Calculated formation energy and volume per atom of crystals that contain scandium

For 7 crystals that contain scandium, the formation energy and volume per atom given here were calculated with MACE-MPA-0+D3(BJ), using MACE. The mean atomic mass in the table is not a result of the calculations but follows directly from the chemical formula.

| crystal | structure | formation energy (eV/atom) | volume per atom (Å³) | mean atomic mass (u) |
|---|---|---|---|---|
| ScSb3Te2Se4 | R3m | -0.59 | 27.23 | 98.1 |
| LaSc2N3 | P-3m1 | -1.79 | 13.22 | 45.1 |
| YSc2InO6 | R3 | -3.24 | 12.79 | 39.0 |
| GdScO3 | P3m1 | -3.64 | 12.65 | 50.0 |
| Sc2TaNbO8 | Immm | -3.27 | 12.03 | 41.0 |
| Sc2AlInN4 | Pmm2 | -1.29 | 10.83 | 36.0 |
| YScAl2O6 | I-42m | -3.43 | 9.73 | 28.4 |

The largest volume per atom in the table belongs to ScSb3Te2Se4 (27.23 Å³), the smallest to YScAl2O6 (9.73 Å³). A tendency can be seen for the volume per atom to be larger in those crystals whose mean atomic mass is higher. One departure from this pattern concerns GdScO3 and LaSc2N3. The mean atomic mass of GdScO3 is higher (50.0 u against 45.1 u), while its volume per atom is smaller (12.65 Å³ against 13.22 Å³). The 4 crystals that contain oxygen have a mean volume per atom of 11.80 Å³, against 17.09 Å³ for the remaining entries.